Crystals of four elements: calculated density, net spin moment per atom and volume per atom

Listed below are 11 crystals of four elements together with their density, net spin moment per atom and volume per atom. These values were obtained from calculations with LDA performed in VASP 6.6.1.

| crystal | structure | density (g/cm³) | net moment per atom (μB) | volume per atom (Å³) |
|---|---|---|---|---|
| MnBeSeS | Pmm2 | 4.0 | 1.21 | 18.1 |
| Mn2Co4SiSb | R-3m | 9.0 | 1.17 | 11.5 |
| MnFe2Ni2Pd3 | Pmmm | 10.4 | 1.17 | 12.0 |
| Mn3Pd3SiGe2 | P-62m | 8.9 | 1.02 | 13.7 |
| MnCdSb2S2 | Pm | 6.5 | 0.33 | 20.3 |
| Ca2TiMnO6 | P4/mmm | 4.4 | 0.30 | 10.5 |
| TaNbV2O8 | Pm | 6.6 | 0.27 | 10.6 |
| CaCdNi4O8 | F-43m | 5.8 | 0.26 | 10.6 |
| V4ZnCdO8 | F-43m | 5.9 | 0.14 | 10.2 |
| Sr2CuWO6 | I4/m | 7.2 | 0.07 | 11.9 |
| Ti2Cr2SiC3 | P3m1 | 5.5 | 0.02 | 10.0 |

The volume per atom was largest for MnCdSb2S2, at 20.3 Å³, and smallest for Ti2Cr2SiC3, at 10.0 Å³. On the whole, the volume per atom increased with the net spin moment per atom, so that crystals with a larger net spin moment per atom mostly had a larger volume per atom. An exception to this tendency was Ca2TiMnO6: its net spin moment per atom was larger than that of Sr2CuWO6 (0.30 μB against 0.07 μB), yet its volume per atom was smaller (10.5 Å³ against 11.9 Å³).